This table gives calculated values of the band gap and volume per atom for 12 crystals of space group P2_12_12. The calculations were carried out with PBEsol in VASP 6.6.1.

```
crystal,band gap (eV),volume per atom (Å³)
HfNbO4,0.000,11.9
HfVO4,0.000,10.8
OsAsP,0.481,15.8
Y4S5O,2.191,21.6
ZrTiO4,2.752,11.3
MgNb2O6,2.869,11.3
Y4SO5,2.966,15.3
HfSnO4,3.027,12.0
HfGeO4,3.095,10.6
SiGeO4,3.333,8.5
HfO2,3.689,10.6
CaBrCl,4.707,29.7
```

Of all the entries, SiGeO4 shows the smallest volume per atom and CaBrCl the largest, with values of 8.5 Å³ and 29.7 Å³ respectively. Sorting the crystals by volume per atom reveals no consistent pattern in their band gap. The crystals HfVO4 and HfO2 have nearly the same volume per atom (10.8 Å³ and 10.6 Å³), but clearly different values of band gap (0.000 eV and 3.689 eV).